Volume per atom and formation energy of crystals that contain selenium

The following table gathers the volume per atom and formation energy of 7 crystals that contain selenium. All values come from calculations with LDA, carried out in GPAW.

| crystal | volume per atom (Å³) | formation energy (eV/atom) |
|---|---|---|
| Hg4SeS3 (P-43m) | 25.48 | -0.27 |
| SnPbTeSe (I-4m2) | 28.90 | -0.36 |
| In5CuSe8 (F-43m) | 24.25 | -0.46 |
| Zn2InAgSe4 (Pm) | 23.83 | -0.47 |
| Ga4TeSe2S (P3m1) | 24.03 | -0.50 |
| HfSnSe3S (P3m1) | 23.21 | -0.87 |
| NbWSe2S2 (P3m1) | 18.73 | -0.94 |

We can see a general tendency here: where the formation energy is higher, the volume per atom is mostly larger as well. Looking closely, Hg4SeS3 and SnPbTeSe do not fit the pattern. The formation energy is -0.27 eV/atom for Hg4SeS3 and -0.36 eV/atom for SnPbTeSe, while the volume per atom is 25.48 Å³ for Hg4SeS3 and 28.90 Å³ for SnPbTeSe, so the volume per atom of Hg4SeS3 is smaller.

Splitting the table into the 4 crystals that contain sulfur and those that do not, we find mean values of the formation energy of -0.65 eV/atom and -0.43 eV/atom respectively. The formation energy ranges from -0.94 eV/atom for NbWSe2S2 up to -0.27 eV/atom for Hg4SeS3.